We run PET-OMat-S calculations in UPET on 16 crystals that contain tungsten and collect their density and volume per atom in the table below.

```
crystal,density (g/cm³),volume per atom (Å³)
Nb3Zn4W3 (Amm2),11.4,15.9
PdWSi (P-62m),12.1,14.5
TiW (Imma),11.8,16.4
UWB4 (Cmmm),12.3,10.5
CrW3 (Fm-3m),16.6,15.1
WMoAsP (Pmm2),10.4,15.4
VW3Si6Ge2 (Cm),9.1,13.9
W5Te8 (P-3m1),10.2,24.4
NbW2SiGe5 (Cm),10.1,15.5
TaWSi3Ge (P4mm),9.9,14.6
WGeO4 (P2/c),6.1,14.5
WMoO6 (Imma),5.4,14.3
NbW4MoC6 (P-6m2),12.8,10.7
ZrWO5 (Pmm2),6.1,13.7
WMoC2 (R-3m),12.0,10.5
WMoSi4 (Pmmn),8.0,13.6
```

If we plot volume per atom against density for these crystals, we get no clear pattern. Density is the mean atomic mass divided by the volume per atom. With the mass in u and the volume in Å³, we multiply by 1.6605 to get g/cm³. Keep in mind that calculations like these cannot show whether every one of these crystals can be made. Some exist only on paper.